# Elastic constant C33, Fermi velocity, elastic constant C12 and band gap of crystals that contain thallium: calculated values

We consider 7 crystals that contain thallium. For each of them, elastic constant C33, Fermi velocity, elastic constant C12 and band gap were calculated with PBEsol, using VASP.

```
crystal  structure  C33 (GPa)  mean Fermi velocity (×10⁵ m/s)  C12 (GPa)  band gap (eV)
TlPd3       I4/mmm        193                            6.50     123.97            0.0
Cr2Tl       I4/mmm        182                            2.96     104.85            0.0
TlCuO2       P-4m2         80                            1.37     100.15            0.0
TlAgO2        R-3m        261                            2.33      69.26            0.0
ScTlTe2     P4/mmm         98                            3.76      64.22            0.0
GaTlAs2     P4/mmm         70                            8.70      53.09            0.0
InTlBi2     P4/mmm         35                            8.97      42.52            0.0
```

Next we compare the elastic constant C12 with the elastic constant C33. Crystals with a higher elastic constant C12 mostly have a higher elastic constant C33 as well. Cr2Tl and TlAgO2 run against this tendency. Although Cr2Tl has the higher elastic constant C12 (104.85 GPa, compared with 69.26 GPa for TlAgO2), its elastic constant C33 of 182 GPa is lower than the 261 GPa of TlAgO2. For TlAgO2 the elastic constant C33 is 261 GPa, the highest value in the table. For InTlBi2 it is 35 GPa, the lowest value.